Computed minimum direct gap, ionisation energy and electron affinity across films with (11-20) faces

For 13 films with (11-20) faces, minimum direct gap, ionisation energy and electron affinity were calculated with VASP at the r2SCAN+rVV10 level, and the results are collected below. All structures come from an earlier relaxation with PBE.

```
crystal              crystal structure                    film  minimum direct gap (eV)  ionisation energy (eV)  electron affinity (eV)
Al3GaSb3As(11-20)                  R3m                   6.5 Å                    0.395                     5.2                     4.9
Al5Ga3In2N10(11-20)                  –  8 Å, In at the surface                    1.648                     5.4                     3.8
GaP(11-20)                           –   8 Å, P at the surface                    2.191                     5.8                     3.8
Bi(11-20)                         R-3m                   6.9 Å                    0.514                     4.7                     4.3
MgZrN2(11-20)                     R-3m                   9.7 Å                    1.808                     4.1                     2.4
CsBiF6(11-20)                      R-3                   8.2 Å                    3.514                    10.1                     6.6
GaAlSb2(11-20)                    P3m1                   8.8 Å                    1.547                     5.2                     4.0
AlGa2N3(11-20)                    P3m1                   4.8 Å                    1.647                     5.7                     4.1
Ga2SbP(11-20)                        –  8 Å, Sb at the surface                    1.631                     5.2                     3.7
Zn4TeSe2S(11-20)                  P3m1                   4.1 Å                    3.191                     6.2                     3.0
Ge3Sn(11-20)                       R3m         4.2 Å, H-capped                    2.163                     5.1                     3.3
Mg2BeCd2Te5(11-20)                 R3m                   6.8 Å                    2.218                     5.8                     3.6
Al4InAs2P3(11-20)                  R3m                   8.0 Å                    1.826                     5.8                     4.2
```

As a rule, a larger minimum direct gap goes along with a higher ionisation energy in this table. Against this trend, MgZrN2(11-20) has a larger minimum direct gap than Al3GaSb3As(11-20) (1.808 eV and 0.395 eV), but its ionisation energy of 4.1 eV is lower than the 5.2 eV of Al3GaSb3As(11-20). For the rest of the table the mean minimum direct gap is 2.072 eV, whereas the 3 crystals that contain antimony average 1.191 eV.